For 7 crystals that contain nitrogen, the table reports maximum atomic spin moment and density of states near the Fermi level as obtained from calculations with PBEsol. These calculations were carried out in VASP.

| crystal | max. spin moment of an atom (μB) | DOS within 0.2 eV of the Fermi level (states/eV per atom) |
|---|---|---|
| Cd2Co3Ni3N2 (P-4m2) | 1.1 | 0.87 |
| Ti3CrN4 (P-6m2) | 0.4 | 0.71 |
| Ti2MnCN2 (P3m1) | 1.8 | 0.54 |
| HfNb2VN4 (P2/m) | 0.6 | 0.54 |
| MnBeN2 (P6_3/mmc) | 1.1 | 0.37 |
| Gd2TiN3 (Immm) | 6.8 | 0.29 |
| GdYN2 (P4/mmm) | 6.8 | 0.04 |

The data show a tendency for the maximum atomic spin moment and the density of states near the Fermi level to move in opposite directions. A crystal with a larger maximum atomic spin moment mostly has a lower density of states near the Fermi level. A counterexample is found in Cd2Co3Ni3N2 and HfNb2VN4. With 1.1 μB against 0.6 μB, Cd2Co3Ni3N2 has the larger maximum atomic spin moment. With 0.87 states/eV per atom against 0.54 states/eV per atom, its density of states near the Fermi level is still higher than that of HfNb2VN4.